Calculated Fermi velocities across crystals that contain tellurium

The table below collects the calculated Fermi velocities of 11 crystals that contain tellurium, obtained with r2SCAN in GPAW. Before these calculations, the structures were relaxed with another method, rev-vdW-DF2. Mean atomic masses are taken from the formula rather than from the calculations.

```
crystal    structure  mean Fermi velocity (×10⁵ m/s)  mean atomic mass (u)
PtTe            R-3m                             8.1                 161.3
PtTe2      CdI2 type                             5.7                 150.1
PtTeSe          P3m1                             5.2                 133.9
PdTe2      CdI2 type                             7.0                 120.5
NiTe2      CdI2 type                             5.9                 104.6
MnTe2      CdI2 type                             6.5                 103.4
TiTe2            R3m                             2.5                 101.0
GaTe       rock salt                            11.4                  98.7
GaTe     zinc blende                             4.3                  98.7
FeCoTe2        P-4m2                             3.0                  92.5
B2TeC           P3m1                             6.5                  40.3
```

Of the crystals listed, GaTe (rock salt) has the highest Fermi velocity, 11.4 ×10⁵ m/s, and TiTe2 the lowest, 2.5 ×10⁵ m/s. Here the Fermi velocity and the mean atomic mass appear to vary independently of each other. In the series NiTe2 5.9 ×10⁵ m/s, PdTe2 7.0 ×10⁵ m/s, PtTe2 5.7 ×10⁵ m/s, the Fermi velocity follows no steady direction.